**Values of mean nearest-neighbour distance, effective electron mass and density in crystals of four elements**

For 16 crystals of four elements I have put together the mean nearest-neighbour distance, effective electron mass and density below. None of these numbers are measured. They come from r2SCAN+rVV10 calculations run in the unnamed code. The mean atomic mass is fixed by the formula, so it is not something the calculations produced.

| crystal | mean nearest-neighbour distance (Å) | electron mass (mₑ) | density (g/cm³) | mean atomic mass (u) |
|---|---|---|---|---|
| Y2SiGeO7 (Cm) | 1.78 | 0.48 | 4.38 | 35.5 |
| TaNbAl2O8 (Cm) | 1.83 | 2.67 | 5.36 | 38.0 |
| Si3GeSn2C6 (P-62m) | 1.87 | 0.39 | 3.96 | 38.9 |
| Zr2SiSnO8 (Cmm2) | 1.91 | 1.86 | 5.64 | 38.1 |
| BaHfAl2O6 (R32) | 1.99 | 0.61 | 7.22 | 46.6 |
| ZrTi2Pb3O9 (P-3m1) | 2.09 | 0.69 | 8.19 | 63.5 |
| TaInGe2O6 (P4/mmm) | 2.11 | 0.28 | 6.81 | 53.7 |
| Ba2CaTi3O9 (P-3m1) | 2.13 | 0.61 | 5.46 | 40.2 |
| ZnCdSn2O4 (P4mm) | 2.13 | 0.38 | 6.69 | 59.9 |
| Sr3Nb2CdO9 (P-3m1) | 2.14 | 0.94 | 5.67 | 47.0 |
| Sc3AlGaN5 (R3m) | 2.16 | 0.41 | 4.87 | 30.2 |
| MgCd2Pb3O6 (Imm2) | 2.18 | 0.39 | 7.61 | 80.6 |
| LaTa2AlS8 (Cm) | 2.33 | 0.80 | 4.63 | 65.4 |
| Ge4Te2SeS (Pm) | 2.55 | 0.23 | 5.32 | 82.1 |
| Cs2MgPbBr6 (Pmm2) | 2.94 | 0.23 | 4.49 | 97.7 |
| LaYGeI2 (P2/m) | 3.06 | 0.35 | 5.26 | 110.8 |

In this table the effective electron mass and the density show no clear relation to each other. If you separate out the 10 crystals that contain oxygen, their mean density is 6.30 g/cm³, compared with 4.75 g/cm³ for the rest. The density is highest for ZrTi2Pb3O9 (8.19 g/cm³) and lowest for Si3GeSn2C6 (3.96 g/cm³).